### Data on net spin moments per atom for crystals that contain cobalt

Using SIESTA with PW91, we calculated the net spin moments per atom of 13 crystals that contain cobalt, and the results are collected in the table. Relaxation of the structures had been done with PBE ahead of these runs. The mean atomic mass needs no calculation beyond the formula itself.

```
crystal     structure  mean atomic mass (u)  net moment per atom (μB)
Fe2CoPd        P4/mmm                 69.26                      1.96
MgCo3C          Pm-3m                 42.62                      0.21
La2CoRuO6      P2_1/c                 53.38                      0.50
CoRh2O4        spinel                 46.96                      0.43
TiAl2Co4W      P4/mmm                 65.18                      0.48
La2AlCo2As       P4mm                 82.93                      0.16
CoAs             Pnma                 66.93                      0.12
Mn2CoNiSb2        R3m                 78.50                      1.17
Co2Ge            Pnma                 63.50                      0.45
Fe5Co2Pd3      P4/mmm                 71.64                      1.91
CoTc             C2/m                 77.97                      0.14
Co3Ni2Pd2         R3m                 72.43                      1.03
Fe6Co4NiPt       C2/m                 68.71                      2.13
```

Between net spin moment per atom and mean atomic mass, the table shows no evident link.

Calculations of this kind do not show whether all of these crystals can be made. Some exist only on paper.